### Crystals of three elements and their computed net spin moment per atom and band gap

The values of net spin moment per atom and band gap below were calculated, not measured. They cover 15 crystals of three elements and were obtained with HSE06 in the unnamed code. Structure relaxation was done separately, with r2SCAN. The mean atomic mass column is derived from the formula alone.

```
crystal    structure  net moment per atom (μB)  band gap (eV)  mean atomic mass (u)
Al3Co8Si5         P1                     0.312           0.00                    43
Ga2CoO4       spinel                     0.429           3.32                    37
CaRuO3          Pnma                     0.400           0.00                    38
Ga2Co3Sn2       Immm                     0.374           0.00                    79
V3MoO8          C2/m                     0.417           0.00                    31
LiCoF4        P2_1/c                     0.333           2.34                    24
Al4FeOs       Pmc2_1                     0.346           0.00                    59
NiAuF6           P-3                     0.125           0.00                    46
Ti5V3O16          P1                     0.125           2.34                    27
SrRuO3        I4/mcm                     0.400           0.00                    47
FeSbO4         I-4m2                     0.000           4.04                    40
NbMnO4          P2/c                     0.667           1.64                    35
TiRuO4          Cmmm                     0.333           0.00                    35
Ga2CoNi       P4/mmm                     0.267           0.00                    64
MnIn2F4       I4/mmm                     0.714           2.50                    52
```

The largest net spin moment per atom belongs to MnIn2F4. The smallest belongs to FeSbO4. In these data, the net spin moment per atom does not follow the band gap in any clear way.